## Computed minimum direct gap, ionisation energy, interlayer binding energy and electron affinity for sheets that contain tellurium

The minimum direct gap, ionisation energy, interlayer binding energy and electron affinity shown here for 6 sheets that contain tellurium come from r2SCAN+D3(BJ) calculations run in GPAW 26.7.0.

```
crystal	form	minimum direct gap (eV)	ionisation energy (eV)	binding energy of the two layers (J/m²)	electron affinity (eV)
Sb2TeSe2	parallel, Se over Te	0.7	5.4	0.328	4.6
HfTeSe	parallel, Se over Se	1.0	4.9	0.317	4.8
Bi2Te2S	parallel, Te over S	0.9	5.4	0.299	4.5
HgPbTe2	parallel, Te over Hg	0.8	5.4	0.254	4.7
InTe	parallel, Te over a hollow	1.4	5.3	0.229	3.9
Bi2TeSe2	parallel, Se over Se	1.4	6.0	0.172	4.7
```

In most cases, the crystals with a higher interlayer binding energy show a smaller minimum direct gap. Not every pair fits. The interlayer binding energy of HfTeSe is higher than that of HgPbTe2 (0.317 J/m² against 0.254 J/m²), and still the minimum direct gap of HfTeSe is larger (1.0 eV against 0.8 eV).